Calculated maximum atomic spin moment and degree of spin polarisation near the Fermi level for crystals of two elements

I calculated the maximum atomic spin moment and degree of spin polarisation near the Fermi level of 8 crystals of two elements with WC in GPAW, and the table below lists the results. The crystal structures were relaxed beforehand with r2SCAN, not with the method used here.

```
crystal   structure  max. spin moment of an atom (μB)  degree of spin polarisation (%)
Fe2O3          R-3c                             3.168                             20.4
LuNi5        P6/mmm                             0.268                             10.3
VO2        P4_2/mnm                             1.005                             92.3
CrO2       P4_2/mnm                             2.001                            100.0
CrRh3    Cu3Au type                             1.758                             37.0
VAg8         I4/mmm                             2.478                             48.9
Ag2Mo          Immm                             0.524                             30.7
LuCo5        P6/mmm                             1.539                             78.2
```

Of all entries, CrO2 comes out with the highest degree of spin polarisation near the Fermi level (100.0 %), while LuNi5 has the lowest (10.3 %). Knowing the maximum atomic spin moment of a crystal in this table tells me little about its degree of spin polarisation near the Fermi level. For the 3 entries that contain oxygen, the mean degree of spin polarisation near the Fermi level comes to 70.9 %, compared with 41.0 % for all others.